For 11 crystals of space group R3m that contain sulfur we now have volume per atom, density and formation energy, calculated at the PET-OMAD-S level in UPET. They are all in the table.

| crystal | volume per atom (Å³) | density (g/cm³) | formation energy (eV/atom) |
|---|---|---|---|
| Sc4ZnAs4S | 25.93 | 3.69 | −0.8020 |
| ZnS | 19.22 | 4.21 | −0.8287 |
| ZnHgSeS | 23.74 | 6.59 | −0.4336 |
| CuCSN | 16.59 | 3.04 | 0.1472 |
| LiBS2 | 14.86 | 2.29 | −0.5721 |
| AuCSN | 20.75 | 5.10 | 0.4644 |
| Na2Cd3Se3S | 26.84 | 4.48 | −0.6798 |
| AgAsSeS | 19.36 | 6.30 | −0.0919 |
| ZnGaPS | 19.73 | 4.17 | −0.5960 |
| MgAl3InCdS8 | 19.80 | 3.53 | −1.0186 |
| AgCSN | 21.66 | 3.18 | 0.2659 |

The formation energy of AuCSN is highest in the table at 0.4644 eV/atom, while that of MgAl3InCdS8 is lowest at −1.0186 eV/atom. Knowing the formation energy here doesn't tell you much about the volume per atom. Mean formation energy: 0.2925 eV/atom for the 3 crystals that contain carbon, −0.6278 eV/atom for all others.

Calculations of this kind don't show whether all of these crystals can be made, and some exist only on paper.